The table below listed the maximum shift of a host atom, outward shift of the neighbours and defect formation energy of 11 point defects in crystals that contain silicon, all calculated with PET-MAD-S 1.6 in UPET.

```
crystal     crystal structure                                                                         defect  max. shift of a host atom (Å)  mean outward shift of neighbours (Å)  defect formation energy (eV)
Si7Ge                      R3                                     Si vacancy (site 3 of 3), cell of 31 atoms                           1.06                                 -0.39                          1.99
Si2Ge9Sn                 P3m1                              Sn-on-Si antisite (site 1 of 2), cell of 36 atoms                           0.19                                  0.18                          0.04
SiGe5                    Imm2  Ge-on-Si antisite, −0.75% biaxial strain in the (001) plane, cell of 54 atoms                           0.04                                  0.04                          0.03
WSi2                   I4/mmm                                                   Si vacancy, cell of 26 atoms                           0.15                                 -0.03                          1.77
WMoSi4                     P2                                      W vacancy (site 2 of 3), cell of 35 atoms                           0.10                                 -0.05                          2.12
Si3Ge                    C2/m                           Si vacancy (next to 2 Ge and 2 Si), cell of 31 atoms                           0.41                                 -0.30                          3.57
Si6GeC5                  Pmm2                                      C vacancy (site 1 of 3), cell of 47 atoms                           0.32                                 -0.08                          3.78
Si2GeC                   P3m1                              Si-on-Ge antisite (site 2 of 2), cell of 32 atoms                           0.04                                 -0.03                         -0.28
W3Si5Ge                  Fmm2                     Ge-on-W antisite (next to 3 Ge and 7 Si), cell of 27 atoms                           0.07                                  0.05                          4.56
Ti2TaNbSi8                 Cm                                     Si vacancy (site 2 of 6), cell of 23 atoms                           0.25                                 -0.06                          0.12
HfSi4C5                   I-4                                     C vacancy (next to 4 Si), cell of 39 atoms                           0.11                                  0.11                          3.64
```

The table showed a tendency for the outward shift of the neighbours to be smaller in crystals whose maximum shift of a host atom was larger. This did not hold for the Sn-on-Si antisite in Si2Ge9Sn and the Si-on-Ge antisite in Si2GeC. Although the maximum shift of a host atom was larger for the Sn-on-Si antisite in Si2Ge9Sn (0.19 Å) than for the Si-on-Ge antisite in Si2GeC (0.04 Å), the outward shift of the neighbours of the Sn-on-Si antisite in Si2Ge9Sn (0.18 Å) was larger than that of the Si-on-Ge antisite in Si2GeC (-0.03 Å). The largest outward shift of the neighbours in the table belonged to the Sn-on-Si antisite in Si2Ge9Sn, at 0.18 Å, while the Si vacancy in Si7Ge had the smallest outward shift of the neighbours, at -0.39 Å. The defects carried no charge. Their energies assumed that atoms were exchanged with the pure elements.